# Point defects in crystals that contain nitrogen: outward shift of the neighbours and defect formation energy

UPET calculations with PET-OMat-S give the outward shift of the neighbours and defect formation energy listed here for 7 point defects in crystals that contain nitrogen.

| crystal | crystal structure | defect | mean outward shift of neighbours (Å) | defect formation energy (eV) |
|---|---|---|---|---|
| Zr3Ti5N4 | Amm2 | Ti-on-Zr antisite (site 2 of 3), cell of 24 atoms | −0.07 | 0.0 |
| ZnSiN2 | P3m1 | N-on-Si antisite, cell of 36 atoms | −0.01 | 3.2 |
| Ta5MoN6 | P-31m | Mo-on-Ta antisite (site 2 of 3), cell of 36 atoms | 0.01 | 0.8 |
| Nb2VCN2 | I4/mmm | Nb vacancy, cell of 29 atoms | 0.01 | 1.6 |
| Sc3AlN4 | R-3m | N vacancy (next to 3 Al and 3 Sc), cell of 31 atoms | 0.08 | 3.4 |
| AlBAsN | Cm | Al-on-As antisite, −1.5% biaxial strain in the (10-10) plane, cell of 36 atoms | 0.08 | 2.6 |
| InAlN2 | R3m | Al vacancy, cell of 27 atoms | 0.38 | 8.3 |

The outward shift of the neighbours is largest for the Al vacancy in InAlN2, at 0.38 Å, and smallest for the Ti-on-Zr antisite in Zr3Ti5N4, at −0.07 Å. Crystals with a larger outward shift of the neighbours mostly have a higher defect formation energy as well. Compare the Mo-on-Ta antisite in Ta5MoN6 and the N-on-Si antisite in ZnSiN2: the outward shift of the neighbours is larger for the Mo-on-Ta antisite in Ta5MoN6 (0.01 Å, against −0.01 Å), but the defect formation energy is lower (0.8 eV, against 3.2 eV).

The defects carry no charge. Atoms removed or added are exchanged with the pure elements.